**Summary of transverse speed of sound and Poisson's ratio for crystals of space group Cmmm that contain oxygen**

The table below lists the transverse speed of sound and Poisson's ratio of 13 crystals of space group Cmmm that contain oxygen. All values were calculated with PET-OMat-S in UPET 0.3.1.

| crystal | transverse speed of sound (km/s) | Poisson's ratio |
|---|---|---|
| NbAlSe2O2 | 2.46 | 0.387 |
| SrNi2O3 | 3.10 | 0.248 |
| VIr3O8 | 3.17 | 0.318 |
| VPbO4 | 3.17 | 0.310 |
| W2TeS6O3 | 3.18 | 0.247 |
| InMoO4 | 3.54 | 0.310 |
| NbRuO4 | 3.55 | 0.338 |
| ZrHf2VO8 | 3.71 | 0.294 |
| TaNb3O8 | 3.80 | 0.320 |
| Nb3VO8 | 3.89 | 0.310 |
| NbFeO4 | 3.93 | 0.314 |
| SiTeO4 | 4.04 | 0.290 |
| VGeO4 | 4.79 | 0.266 |

At the upper end of the Poisson's ratio values is NbAlSe2O2, with 0.387. At the lower end is W2TeS6O3, with 0.247. There is no clear connection between the Poisson's ratio and the transverse speed of sound of these crystals. Averaged over the 5 crystals that contain niobium, the Poisson's ratio is 0.334, compared with 0.285 for the rest.